**Computed mean nearest-neighbour distance and surface energy of selected films that contain tin**

The following table summarises the mean nearest-neighbour distance and surface energy of 12 films that contain tin, each calculated with PET-OMat-S+D3(BJ) as implemented in UPET.

| crystal | crystal structure | film | mean nearest-neighbour distance (Å) | surface energy (J/m²) |
|---|---|---|---|---|
| GeSnO4(010) | Cmmm | 10.0 Å | 1.95 | 1.4 |
| MgSnAs2(110) | I-42d | 6.5 Å | 2.60 | 0.8 |
| CaSnO3(001) | Pnma | 5.6 Å | 2.08 | 1.4 |
| CdSnSbP(11-20) | R3m | 4.4 Å | 2.56 | 0.5 |
| ZnSnSb2(110) | I-42d | 6.8 Å | 2.70 | 0.6 |
| Pd3Sn(311) | Cu3Au type | 6.0 Å | 2.72 | 2.0 |
| CdSnO3(11-20) | R-3 | 5.5 Å | 2.07 | 1.2 |
| SnO2(100) | rutile | 9.6 Å | 2.05 | 1.4 |
| MgSn2O3(010) | P2_1/m | 4.0 Å | 2.06 | 0.8 |
| SnSiO4(010) | P2_1/c | 6.8 Å | 1.79 | 1.3 |
| Sr2TiSnO6(100) | I4/m | 8.4 Å | 2.05 | 1.3 |
| ZrHfNi2Sn2(11-20) | R3m | 4.3 Å | 2.49 | 2.1 |

For these crystals, the surface energy and the mean nearest-neighbour distance appear to vary independently of each other. Of all entries, ZrHfNi2Sn2(11-20) shows the highest surface energy, at 2.1 J/m², while CdSnSbP(11-20) shows the lowest surface energy, at 0.5 J/m².